The table below lists the minimum direct gaps of 12 crystals that contain aluminium, calculated with r2SCAN in GPAW 26.7.0. The mean atomic mass is not a product of the calculations. It is fixed by the chemical formula.

<table>
<tr><th>crystal</th><th>structure</th><th>minimum direct gap (eV)</th><th>mean atomic mass (u)</th></tr>
<tr><td>Al2In4Sb3P3</td><td>Cm</td><td>0.328</td><td>81.0</td></tr>
<tr><td>Al8Sb3As3P2</td><td>P3m1</td><td>0.588</td><td>54.2</td></tr>
<tr><td>AlCuSe2</td><td>I-42d</td><td>1.482</td><td>62.1</td></tr>
<tr><td>LaAl2InO6</td><td>R32</td><td>2.564</td><td>40.4</td></tr>
<tr><td>ScAlO3</td><td>R-3</td><td>5.086</td><td>24.0</td></tr>
<tr><td>TiAl2PbO6</td><td>P4/mmm</td><td>1.127</td><td>40.5</td></tr>
<tr><td>AlGaS2</td><td>I4/mcm</td><td>0.517</td><td>40.2</td></tr>
<tr><td>Al2InBN4</td><td>Cm</td><td>2.532</td><td>29.5</td></tr>
<tr><td>Al3InN4</td><td>Cm</td><td>2.773</td><td>31.5</td></tr>
<tr><td>Al5InN6</td><td>P3m1</td><td>1.860</td><td>27.8</td></tr>
<tr><td>AlGa5As6</td><td>Cm</td><td>1.123</td><td>68.8</td></tr>
<tr><td>AlIn2As3</td><td>P3m1</td><td>0.696</td><td>80.2</td></tr>
</table>

The largest minimum direct gap in the table belongs to ScAlO3, at 5.086 eV. The smallest belongs to Al2In4Sb3P3, at 0.328 eV. On the whole, the mean atomic mass is lower where the minimum direct gap is larger, though the tendency is not strict. The tendency does not hold for AlCuSe2 and AlGaS2. Although the minimum direct gap of AlCuSe2 is larger (1.482 eV, compared with 0.517 eV), its mean atomic mass of 62.1 u is higher than the 40.2 u of AlGaS2. For the 3 entries that contain oxygen, the minimum direct gap averages 2.926 eV. The remaining entries average 1.322 eV. TiAl2PbO6 and AlGa5As6 have nearly the same minimum direct gap (1.127 eV and 1.123 eV) but clearly different values of the mean atomic mass (40.5 u and 68.8 u).